**Calculated band gaps of crystals of space group P-4m2**

For 18 crystals of space group P-4m2, the table gives the band gaps as obtained from PBE calculations carried out with the unnamed code. The mean atomic mass in the table is not a result of the calculations but follows directly from the chemical formula.

```
crystal     mean atomic mass (u)  band gap (eV)
Ir3Sn                     173.84           0.00
Cd3Te2                    118.49           0.21
Zn2Sn5N                    92.29           0.00
ZnCd5Se6                   91.77           0.54
Al5InSb6                   81.69           0.88
Ga4As3P                    66.83           0.47
Gd2NF3                     64.25           1.80
ZnGa4O2                    53.75           0.00
Zr2Si3                     53.34           0.00
Be3TeSe2                   52.10           1.97
Be2Se3                     50.99           0.00
Si3Sn                      50.74           0.23
Si3Se2                     48.44           0.00
HfTi3O8                    37.51           2.42
Na4SrCaSi2                 34.48           0.17
Al5GaP6                    32.54           1.62
Ca2O                       32.05           0.00
Sc2H3F3                    18.74           3.31
```

Between the band gap and the mean atomic mass there is no clear relation in this table.